# Mean nearest-neighbour distance and net spin moment per atom for a set of single layers

In this table, 7 single layers appear with their mean nearest-neighbour distance and net spin moment per atom. None of the numbers were measured. All were calculated with LDA in CP2K.

| crystal | mean nearest-neighbour distance (Å) | net moment per atom (μB) |
|---|---|---|
| CrBr3 | 2.46 | 0.750 |
| CrSBr | 2.38 | 1.000 |
| CrSiTe3 | 2.50 | 0.600 |
| VTe2 | 2.67 | 0.308 |
| Cr2Br3Cl3 | 2.36 | 0.750 |
| CrSnTe3 | 2.72 | 0.600 |
| MnBi2Te2S2 | 2.77 | 0.714 |

Sorting by net spin moment per atom brings out a trend: the mean nearest-neighbour distance is mostly smaller where the net spin moment per atom is larger, even if not in every case. For MnBi2Te2S2 and VTe2 the tendency is reversed: net spin moment per atom 0.714 μB against 0.308 μB, mean nearest-neighbour distance 2.77 Å against 2.67 Å, so MnBi2Te2S2 has the larger net spin moment per atom but the larger mean nearest-neighbour distance. Of all entries, CrSBr has the largest net spin moment per atom (1.000 μB) and VTe2 the smallest (0.308 μB). Averaged over the 4 crystals that contain tellurium, the net spin moment per atom is 0.555 μB, against 0.833 μB for the rest.